Calculated effective electron mass and shear modulus for a set of crystals that contain germanium

For 10 crystals that contain germanium, the effective electron mass and shear modulus listed in the table are results of calculations carried out with the unnamed code at the PBEsol level.

| crystal | structure | electron mass (mₑ) | shear modulus (GPa) |
|---|---|---|---|
| SiGeO4 | Cmmm | 0.343 | 166.46 |
| Ge2SnN4 | Cc | 0.149 | 68.63 |
| SrCa2Ga3Ge3H3 | R3 | 0.260 | 42.66 |
| SiGe3O8 | C2/m | 0.287 | 148.42 |
| Si2GeSn3N8 | Pm | 0.244 | 51.58 |
| Sc4Ga2Ge3O15 | Cc | 0.464 | 61.62 |
| SiGe3Sn2N8 | Cm | 0.178 | 133.06 |
| SrAl2Ge2O8 | P-3 | 0.436 | 34.92 |
| ZrSi2GeO8 | Pm | 0.660 | 142.56 |
| Ge3SnSe2S6 | P1 | 0.366 | 11.20 |

The highest shear modulus in the set belongs to SiGeO4 (166.46 GPa), and the lowest to Ge3SnSe2S6 (11.20 GPa). Knowing the effective electron mass of a crystal in this set says little about its shear modulus, since the two vary without any evident pattern. Those 5 crystals in the table that contain silicon show a mean shear modulus of 128.42 GPa, the rest one of 43.81 GPa.